**Results for crystals that contain gallium: effective hole mass, effective electron mass and band gap**

For 7 crystals that contain gallium, the table shows the effective hole mass, effective electron mass and band gap. These were obtained from PBEsol+D3 calculations in SIESTA. The geometry of each crystal was relaxed beforehand, using PBE.

| crystal | hole mass (mₑ) | electron mass (mₑ) | band gap (eV) |
|---|---|---|---|
| Al3Ga2Sb5 (Cm) | 0.095 | 0.04 | 0.581 |
| AlGa2AsP2 (P3m1) | 0.179 | 0.10 | 1.138 |
| Al2Ga2P3N (Cm) | 0.299 | 0.20 | 0.915 |
| Al5GaN6 (P31m) | 0.633 | 0.30 | 3.689 |
| Sr6GaN5 (P6_3/mcm) | 2.361 | 0.31 | 0.536 |
| Al3Ga2As2P3 (R3m) | 0.232 | 0.35 | 1.179 |
| Ca6GaN5 (P6_3/mcm) | 2.236 | 0.37 | 0.948 |

The effective hole mass is largest for Sr6GaN5, with 2.361 mₑ. It is smallest for Al3Ga2Sb5, with 0.095 mₑ. Crystals with a larger effective hole mass mostly have a larger effective electron mass as well. There are exceptions. Compare Al5GaN6 with Al3Ga2As2P3. The effective hole mass is larger for Al5GaN6 (0.633 mₑ) than for Al3Ga2As2P3 (0.232 mₑ). Still, the effective electron mass of Al5GaN6 is smaller, at 0.30 mₑ against 0.35 mₑ. The effective hole mass averages 1.382 mₑ over the 4 crystals that contain nitrogen. Over the rest it averages 0.169 mₑ.